### Crystals that contain arsenic: bulk modulus and elastic constant C44

Below are 8 crystals that contain arsenic. The columns give their bulk modulus and elastic constant C44. These values come from PET-OMAD-S calculations in UPET. The mean atomic mass is not a calculated result. It follows from the formula.

| crystal | bulk modulus (GPa) | C44 (GPa) | mean atomic mass (u) |
|---|---|---|---|
| K3As (P6_3/mmc) | 13.37 | 5.1 | 48 |
| CaZn2BiAs (P3m1) | 48.72 | 7.0 | 91 |
| BaCd2As2 (P-3m1) | 47.00 | 23.5 | 102 |
| InBAs2 (R3m) | 68.97 | 35.0 | 69 |
| Al3Ga2AsP4 (R3m) | 77.64 | 36.0 | 42 |
| Ga3In3As2N4 (P3m1) | 104.02 | 41.3 | 63 |
| GaInAsP (P-4m2) | 64.11 | 42.0 | 73 |
| B5SbAs2P2 (R3m) | 135.51 | 90.0 | 39 |

Crystals with a higher elastic constant C44 mostly have a higher bulk modulus as well. This is a tendency, not a strict rule. Compare GaInAsP with Al3Ga2AsP4. The elastic constant C44 is higher for GaInAsP, at 42.0 GPa against 36.0 GPa. The bulk modulus of GaInAsP, 64.11 GPa, is nevertheless lower than that of Al3Ga2AsP4, 77.64 GPa. The highest bulk modulus belongs to B5SbAs2P2, with 135.51 GPa. The lowest belongs to K3As, with 13.37 GPa. 3 crystals contain phosphorus. Their mean bulk modulus is 92.42 GPa. The mean for the others is 56.42 GPa.